# Computed band gap and density across crystals that contain iodine

So far, 8 crystals that contain iodine have been calculated with PBEsol in VASP, and their band gap and density are listed in the table. Unlike the other columns, the mean atomic mass comes from the formula and not from the calculations.

```
crystal             band gap (eV)  mean atomic mass (u)  density (g/cm³)
CsBaI3 (Pnma)                 3.6                 130.2            4.477
K2LiBiI6 (Fm-3m)              1.9                 105.6            4.252
Ag6ICl5 (Cmmm)                0.5                  79.3            6.151
NaAsIN (R3m)                  0.4                  59.7            5.218
Cs2SnI4BrCl (I4mm)            0.2                 111.9            4.620
Au2P3TeI2 (Pm)                0.0                 108.5            7.174
Pt2IN (P-4m2)                 0.0                 132.8           12.056
CsI3 (I4/mmm)                 0.0                 128.4            5.214
```

As a rule, a larger band gap goes along with a lower density in this table. The trend does not hold for Ag6ICl5 and Cs2SnI4BrCl. Although Ag6ICl5 has the larger band gap (0.5 eV against 0.2 eV), its density is higher: 6.151 g/cm³ against 4.620 g/cm³.